# Films that contain tellurium: ionisation energy and band gap

For 10 films that contain tellurium, the table gives the ionisation energy and band gap obtained from HSE06 calculations in VASP. The crystal structures had been relaxed with r2SCAN before these calculations.

```
crystal           crystal structure    film  ionisation energy (eV)  band gap (eV)
Zn4HgTe5(11-20)                 R3m   8.7 Å                     5.7            2.2
Pb4Te2SeS(010)                 C2/m   4.4 Å                     5.2            2.0
HgCdTe2(11-20)                 P3m1   9.2 Å                     5.7            1.8
ZnHg2Te3(010)                  Imm2   6.9 Å                     5.5            1.7
ZnHg4Te5(11-20)                 R3m   9.1 Å                     5.4            1.5
Ge2TeSe(010)                     Cm   4.0 Å                     5.3            1.4
Sn3Te2Se(11-20)               P-3m1   8.7 Å                     4.8            1.1
CdPb4Te4S(11-20)                R3m   6.6 Å                     4.9            0.8
PbTe(11-20)               NiAs type  11.2 Å                     4.6            0.3
Sn2Te5(010)                    C2/m   6.4 Å                     4.6            0.3
```

On average, the ionisation energy is 5.6 eV for the 4 crystals that contain mercury and 4.9 eV for the rest. Taken over the whole table, a larger band gap is mostly found together with a higher ionisation energy. Compare ZnHg2Te3(010) and Pb4Te2SeS(010). Although the ionisation energy of ZnHg2Te3(010) is higher (5.5 eV against 5.2 eV), its band gap (1.7 eV) is smaller than the 2.0 eV of Pb4Te2SeS(010).